Below are the formation energy, shear modulus and Poisson's ratio of 14 crystals that contain scandium, as calculated using PET-OMat-S in UPET.

```json
[
  {"crystal": "Sc4InN5 (I4/mmm)", "formation energy (eV/atom)": -1.501, "shear modulus (GPa)": 129, "Poisson's ratio": 0.216},
  {"crystal": "Sc3Al2InN6 (C2)", "formation energy (eV/atom)": -1.255, "shear modulus (GPa)": 127, "Poisson's ratio": 0.239},
  {"crystal": "Sc3AlIn2N6 (Cm)", "formation energy (eV/atom)": -1.027, "shear modulus (GPa)": 113, "Poisson's ratio": 0.242},
  {"crystal": "YScIn2N4 (Fmmm)", "formation energy (eV/atom)": -0.774, "shear modulus (GPa)": 91, "Poisson's ratio": 0.261},
  {"crystal": "ScInN2 (P2/m)", "formation energy (eV/atom)": -0.815, "shear modulus (GPa)": 101, "Poisson's ratio": 0.261},
  {"crystal": "Sc6Al3Ga2InN12 (P-1)", "formation energy (eV/atom)": -1.202, "shear modulus (GPa)": 113, "Poisson's ratio": 0.262},
  {"crystal": "Y3Sc3FeSb2 (Amm2)", "formation energy (eV/atom)": -0.585, "shear modulus (GPa)": 33, "Poisson's ratio": 0.271},
  {"crystal": "ScAl2N3 (I-4m2)", "formation energy (eV/atom)": -1.441, "shear modulus (GPa)": 77, "Poisson's ratio": 0.301},
  {"crystal": "Sc2AlN3 (Imm2)", "formation energy (eV/atom)": -1.523, "shear modulus (GPa)": 59, "Poisson's ratio": 0.327},
  {"crystal": "ScAlAsP (Pmn2_1)", "formation energy (eV/atom)": -0.748, "shear modulus (GPa)": 24, "Poisson's ratio": 0.330},
  {"crystal": "ScPt5 (P6/mmm)", "formation energy (eV/atom)": -0.502, "shear modulus (GPa)": 69, "Poisson's ratio": 0.337},
  {"crystal": "ScZnAu (Cmcm)", "formation energy (eV/atom)": -0.625, "shear modulus (GPa)": 34, "Poisson's ratio": 0.341},
  {"crystal": "La7Sc (P-6m2)", "formation energy (eV/atom)": 0.055, "shear modulus (GPa)": 8, "Poisson's ratio": 0.350},
  {"crystal": "LuScOs4 (P6_3mc)", "formation energy (eV/atom)": -0.394, "shear modulus (GPa)": 61, "Poisson's ratio": 0.376}
]
```

A higher shear modulus tends to go with a lower Poisson's ratio, although not in every case. Compare ScPt5 with Y3Sc3FeSb2: shear modulus 69 GPa against 33 GPa, Poisson's ratio 0.337 against 0.271. Here the higher shear modulus comes with a higher Poisson's ratio, contrary to the tendency. The 6 crystals that contain indium have a mean shear modulus of 112 GPa, against 46 GPa for the remainder.